The following table summarizes calculated volume per atom and band gap for 11 crystals of space group P3m1. The calculations employed AM05 as implemented in SIESTA.

```
crystal	volume per atom (Å³)	band gap (eV)
Si3SnO8	20.0	2.90
Rb2KTaNb2O9	13.2	2.10
Zn4Se3S	22.3	1.52
ZnCdPbSe3	29.3	1.18
Ga3InAsP3	22.4	0.75
MgCd3O4	15.4	0.22
MgSiSb2	31.2	0.00
MgGeAs2	26.0	0.00
Zr3Hf2TaN6	11.4	0.00
Ti2VCu3	13.2	0.00
ZrMoN2	10.9	0.00
```

Within this table, no clear relation between the band gap and the volume per atom is apparent. The mean band gap is 1.74 eV for the 3 crystals that contain oxygen and 0.43 eV for all others.